Table of crystals with the cubic perovskite structure that contain bromine: band gap and volume per atom

This table covers 6 crystals with the cubic perovskite structure that contain bromine. For each, the band gap and volume per atom were computed with SCAN. VASP 6.6.1 was used.

\begin{tabular}{lrr}
\hline
crystal & band gap (eV) & volume per atom (Å³) \\
\hline
CsHgBr3 & 0.00 & 34.95 \\
CsGeBr3 & 0.63 & 33.57 \\
CsCdBr3 & 1.33 & 33.81 \\
RbPbBr3 & 1.89 & 40.93 \\
CsPbBr3 & 1.90 & 41.41 \\
CsCaBr3 & 5.17 & 36.89 \\
\hline
\end{tabular}

A tendency is seen between band gap and volume per atom. Where the band gap is larger, the volume per atom is mostly larger too. One exception is CsGeBr3 compared with CsHgBr3: CsGeBr3 has the larger band gap of the two (0.63 eV against 0.00 eV), yet its volume per atom is smaller (33.57 Å³ against 34.95 Å³). Of all entries, the volume per atom of CsPbBr3 is largest (41.41 Å³). That of CsGeBr3 is smallest (33.57 Å³).